Results for crystals that contain bromine: band gap, density, effective electron mass and volume per atom

This table gathers calculated values of the band gap, density, effective electron mass and volume per atom for 6 crystals that contain bromine. All of them come from optB88-vdW calculations run in VASP 6.6.1.

```
crystal,structure,band gap (eV),density (g/cm³),electron mass (mₑ),volume per atom (Å³)
Th2BrN2Cl,P4mm,2.479,8.21,0.7,20.48
ThBrN,P4/nmm,2.529,8.38,0.7,21.52
ZrAsBr,P3m1,1.496,5.09,1.0,26.75
SnPBr,P3m1,0.462,4.66,0.5,27.28
KAuBr2,P-3m1,0.912,5.61,0.3,29.31
Tl2BrCl,P4/mmm,1.901,7.24,0.3,30.05
```

Across the table, crystals with a higher density mostly have a larger band gap as well, although the link is not strict. Not every pair fits the tendency. The density of KAuBr2 (5.61 g/cm³) is higher than that of ZrAsBr (5.09 g/cm³), but the band gap of KAuBr2, 0.912 eV, is smaller than the 1.496 eV found for ZrAsBr. Looking at the band gap column, ThBrN stands at the top with 2.529 eV, whereas SnPBr, at 0.462 eV, has the smallest band gap of the table.